### Computed formation energy and density of states near the Fermi level for a set of crystals that contain niobium

This table gives calculated formation energy and density of states near the Fermi level for 18 crystals that contain niobium. The method is r2SCAN+rVV10, and the program is the unnamed code.

| crystal | structure | formation energy (eV/atom) | DOS within 0.2 eV of the Fermi level (states/eV per atom) |
|---|---|---|---|
| Nb2Fe3Mo | R-3m | 0.2059 | 1.240 |
| Nb2Ni | I4/mcm | -0.1730 | 1.088 |
| Nb2Cr3Mo | R-3m | 0.1537 | 1.052 |
| Nb8In | I4/mmm | -0.0176 | 0.976 |
| TaNbRu3W | P4mm | -0.1259 | 0.788 |
| Nb2V2CN3 | P4mm | -1.0266 | 0.701 |
| TiNbSe | P4/nmm | -0.8753 | 0.568 |
| NbWTe4 | P-6m2 | -0.2955 | 0.503 |
| NbMoSeS3 | Pm | -1.1022 | 0.422 |
| NbPbO3 | cubic perovskite | -2.2292 | 0.393 |
| Nb4WCN4 | R3m | -0.8472 | 0.391 |
| HfNbPb2O6 | P4/mmm | -2.4832 | 0.377 |
| Nb4CrCN4 | R3m | -1.0335 | 0.360 |
| NbSi2 | P6_222 | -0.5629 | 0.351 |
| TiTaNb2C4 | P2/m | -0.8374 | 0.329 |
| Hf3NbN4 | Pmmm | -1.7955 | 0.311 |
| Sr2HfNbO6 | P4/mmm | -3.3899 | 0.239 |
| NbN | NiAs type | -1.3948 | 0.176 |

- There is a tendency for the density of states near the Fermi level to be higher in crystals whose formation energy is higher.
- Compare NbSi2 with NbMoSeS3: a higher formation energy for NbSi2 (-0.5629 eV/atom against -1.1022 eV/atom) comes with a lower density of states near the Fermi level (0.351 states/eV per atom against 0.422 states/eV per atom).
- TiTaNb2C4 and NbPbO3 also break the trend. The formation energy of TiTaNb2C4 is higher (-0.8374 eV/atom vs. -2.2292 eV/atom), but its density of states near the Fermi level is lower (0.329 states/eV per atom vs. 0.393 states/eV per atom).
- Averaged over the 3 crystals that contain molybdenum, the density of states near the Fermi level is 0.905 states/eV per atom. For the remaining crystals it is 0.503 states/eV per atom.